Calculated change in volume per atom, substitution energy and distance to the site's neighbours for silver-doped crystals

This entry covers 12 silver-doped crystals. Their change in volume per atom, substitution energy and distance to the site's neighbours come from SevenNet-0 calculations run in SevenNet.

```
crystal    crystal structure                      defect  change in volume (%)  substitution energy (eV)  mean distance to neighbours (Å)
Pd                       fcc  Ag-doped, cell of 27 atoms                   0.5                    -0.050                             2.82
BaCd11              I4_1/amd  Ag-doped, cell of 24 atoms                  -1.1                     0.033                             3.24
Li5Tl2                  R-3m  Ag-doped, cell of 28 atoms                  -1.4                     0.239                             3.06
PdPb2                 I4/mcm  Ag-doped, cell of 24 atoms                   1.1                     0.675                             3.06
PdTe               NiAs type  Ag-doped, cell of 32 atoms                   1.0                     0.734                             2.98
FeSb3                   Im-3  Ag-doped, cell of 32 atoms                   2.5                     0.742                             2.80
FeRh               CsCl type  Ag-doped, cell of 32 atoms                   0.6                     1.056                             2.67
LuNi2B2C              I4/mmm  Ag-doped, cell of 30 atoms                   2.3                     1.699                             2.27
Zr3Ti2Si3           P6_3/mcm  Ag-doped, cell of 32 atoms                   0.6                     1.739                             2.82
Mg3MoN4               Pmn2_1  Ag-doped, cell of 32 atoms                   1.5                     3.561                             2.34
RuB2                    Pmmn  Ag-doped, cell of 48 atoms                   1.2                     3.664                             2.34
Ta2O5                   C2/c  Ag-doped, cell of 28 atoms                   1.7                    12.967                             2.11
```

The substitution energy mostly falls as the distance to the site's neighbours rises. Ag-doped PdPb2 does not fit this tendency. Its distance to the site's neighbours is larger than that of Ag-doped Pd (3.06 Å against 2.82 Å), yet its substitution energy is higher (0.675 eV against -0.050 eV).

All defects here are neutral. Their energies refer to atoms exchanged with the pure elements.